Computed distance to the site's neighbours and density of states near the Fermi level for point defects in crystals that contain copper

Below are 14 point defects in crystals that contain copper. Their distance to the site's neighbours and density of states near the Fermi level were calculated with PBE. The program was GPAW.

```
crystal     crystal structure                                           defect  mean distance to neighbours (Å)  DOS within 0.4 eV of the Fermi level (states/eV per atom)
CuO                  P4_2/mmc  12.5% Cl, +1% biaxial strain in the (001) plane                           2.1632                                                       0.61
CuRh2Se4               spinel                                         12.5% As                           2.4395                                                       0.44
Cu3AsSe4                I-42m                                         16.7% Zn                           2.4972                                                       0.43
ZnCu5Te2S4               P3m1                       Sb-doped, cell of 36 atoms                           2.6244                                                       0.41
CuTe                        –                                   6.25% P, sheet                           2.4045                                                       0.39
CdCu2                P6_3/mmc                                           25% Ag                           2.9582                                                       0.36
AlCu3                    Pmmn                                           25% Zn                           2.6148                                                       0.32
Cu3Au              Cu3Au type                       Cd-doped, cell of 32 atoms                           2.7039                                                       0.31
ZnCu4                    I4/m                                           25% Au                           2.6629                                                       0.29
Cu3Sn                P6_3/mmc                       Al-doped, cell of 24 atoms                           2.6697                                                       0.28
SrCuP                P6_3/mmc                                           25% Cd                           2.4296                                                       0.27
Cr2CuSe4               spinel                       In-doped, cell of 28 atoms                           2.5889                                                       0.26
LiCu2P2                I4/mmm                                            25% S                           2.4252                                                       0.21
Be2Cu             cubic Laves                                         6.25% Pd                           2.5461                                                       0.16
```

The distance to the site's neighbours ranges from 2.1632 Å for CuO with 12.5% Cl to 2.9582 Å for CdCu2 with 25% Ag. The density of states near the Fermi level does not tell us much about the distance to the site's neighbours here.